### Films with (110) faces, calculated surface energy, mean nearest-neighbour distance and ionisation energy

The surface energy, mean nearest-neighbour distance and ionisation energy below were calculated for 9 films with (110) faces with r2SCAN, using VASP.

```
crystal,crystal structure,film,surface energy (J/m²),mean nearest-neighbour distance (Å),ionisation energy (eV)
InSb(110),zinc blende,4.7 Å,0.4,2.7929,5.01
CdSe(110),zinc blende,4.4 Å,0.3,2.5801,5.99
YPtBi(110),half-Heusler,11.9 Å,1.1,2.8245,3.66
Ga2InP3(110),Cmc2_1,3.9 Å,0.6,2.3176,5.91
GaAgSe2(110),I-42d,4.2 Å,0.3,2.3937,6.29
AlAs(110),zinc blende,18.1 Å,0.9,2.4432,5.61
AlSb(110),zinc blende,6.6 Å,0.7,2.6661,5.16
ZnO(110),zinc blende,11.3 Å,1.2,1.9336,6.10
HfSnS4(110),Imma,5.1 Å,0.4,2.3905,6.25
```

- Of all entries, GaAgSe2(110) has the highest ionisation energy (6.29 eV) and YPtBi(110) the lowest (3.66 eV).
- A higher ionisation energy tends to go with a smaller mean nearest-neighbour distance.
- Against this tendency, the ionisation energy of GaAgSe2(110) exceeds that of Ga2InP3(110) (6.29 eV against 5.91 eV), while its mean nearest-neighbour distance is larger: 2.3937 Å against 2.3176 Å.